## Crystals of space group I-4m2: minimum optical phonon frequency, longitudinal speed of sound and Young's modulus

The table below holds calculated values of minimum optical phonon frequency, longitudinal speed of sound and Young's modulus for 13 crystals of space group I-4m2. All of them come from SevenNet-0 runs in SevenNet 0.13.0.

| crystal | min. optical phonon at Γ (cm⁻¹) | longitudinal speed of sound (km/s) | Young's modulus (GPa) |
|---|---|---|---|
| TiMoC | 132 | 6.974 | 250.8 |
| YTaSi2O8 | 127 | 7.475 | 219.3 |
| LuTaSiGeO8 | 106 | 6.498 | 207.4 |
| NbSi2BiO8 | 96 | 6.733 | 146.8 |
| ZrNiRuSi2 | 115 | 5.749 | 116.9 |
| Zn4CdS5 | 54 | 4.993 | 71.6 |
| Ga2CuPSe2 | 59 | 4.437 | 61.9 |
| Al2Ga3Sb2As3 | 45 | 4.073 | 53.4 |
| TiAl2Ag | 111 | 4.619 | 46.7 |
| SrMnAgAs2 | 49 | 3.563 | 38.3 |
| Cd3Se2S | 42 | 3.589 | 37.8 |
| In3Sb2P | 41 | 3.301 | 34.2 |
| In5Sb3P2 | 30 | 3.328 | 34.1 |

The table shows a tendency for the longitudinal speed of sound to increase with the minimum optical phonon frequency. ZrNiRuSi2 and NbSi2BiO8 go against this tendency: ZrNiRuSi2 has the higher minimum optical phonon frequency (115 cm⁻¹ against 96 cm⁻¹), yet its longitudinal speed of sound is lower (5.749 km/s against 6.733 km/s). In5Sb3P2 shows the lowest minimum optical phonon frequency, 30 cm⁻¹, and TiMoC the highest, 132 cm⁻¹. We split the table: the 3 crystals that contain antimony average 39 cm⁻¹ in minimum optical phonon frequency, the others 89 cm⁻¹.